# A comparison of density, maximum zone-centre phonon frequency without LO shift, birefringence and refractive index in crystals that contain oxygen

For this report, 6 crystals that contain oxygen were studied. Their density, maximum zone-centre phonon frequency without LO shift, birefringence and refractive index, as calculated with PBEsol in VASP 6.6.1, are shown in the table.

```
crystal	structure	density (g/cm³)	max. phonon at Γ, no LO shift (cm⁻¹)	birefringence, extraordinary less ordinary index	long-wavelength refractive index
KBe2BO3F2	R-3c	2.397	1298	-0.09	1.49
CO2	P6_222	3.009	1243	0.00	1.82
Li2TaNbO6	Fm-3m	5.257	977	0.00	2.40
YAlO3	R-3c	5.417	763	-0.05	2.07
CdAs2O6	P-31m	5.900	723	-0.16	2.04
Lu2SO2	P-3m1	9.088	479	-0.03	2.33
```

The order of the crystals by maximum zone-centre phonon frequency without LO shift is the reverse of their order by density for every crystal in the table. Of the crystals in the table, Lu2SO2 has the highest density, at 9.088 g/cm³, and KBe2BO3F2 has the lowest density, at 2.397 g/cm³.